The table lists the minimum direct gap, electron affinity and ionisation energy of 14 films that contain barium, calculated with PBE in GPAW. The structures used here come from an earlier relaxation with PBEsol.

| crystal | crystal structure | film | minimum direct gap (eV) | electron affinity (eV) | ionisation energy (eV) |
|---|---|---|---|---|---|
| RbBa2PCl2(11-20) | P-6m2 | 6.7 Å | 0.4 | 2.036 | 2.426 |
| BaNaP(10-10) | P-62m | 20.4 Å | 0.6 | 1.746 | 2.314 |
| BaGe3(10-11) | P6_3/mmc | 3.8 Å | 0.6 | 3.116 | 3.658 |
| BaLiGaP2(100) | I-4m2 | 4.0 Å | 1.0 | 2.580 | 3.543 |
| BaAg2S2(11-20) | P-3m1 | 8.6 Å | 1.2 | 2.892 | 4.046 |
| BaSnS2(010) | P2_1/c | 12.0 Å | 1.9 | 1.946 | 3.714 |
| BaSrS2(110) | – | 8 Å, Ba at the surface | 2.1 | 1.438 | 3.527 |
| BaO(001) | rock salt | 14.0 Å | 2.2 | 1.019 | 3.099 |
| BaPbS2(11-20) | R-3m | 4.3 Å | 2.6 | 1.614 | 4.183 |
| BaH2(010) | Pnma | 8.2 Å | 2.7 | 1.017 | 3.638 |
| BaHfS3(11-20) | P3m1 | 4.4 Å | 2.9 | 2.575 | 5.388 |
| BaLaHfBiO6(001) | – | 9 Å, Bi at the surface | 3.0 | 2.433 | 5.242 |
| BaLa2HfO6(001) | – | 9 Å, La at the surface | 3.1 | 1.086 | 3.974 |
| BaLaScHfO6(001) | – | 9 Å, Sc at the surface | 3.7 | 2.168 | 5.816 |

Crystals with a larger minimum direct gap tend to have a higher ionisation energy as well. BaO(001) and BaGe3(10-11) do not follow this: BaO(001) has the larger minimum direct gap (2.2 eV against 0.6 eV), but its ionisation energy is lower (3.099 eV against 3.658 eV).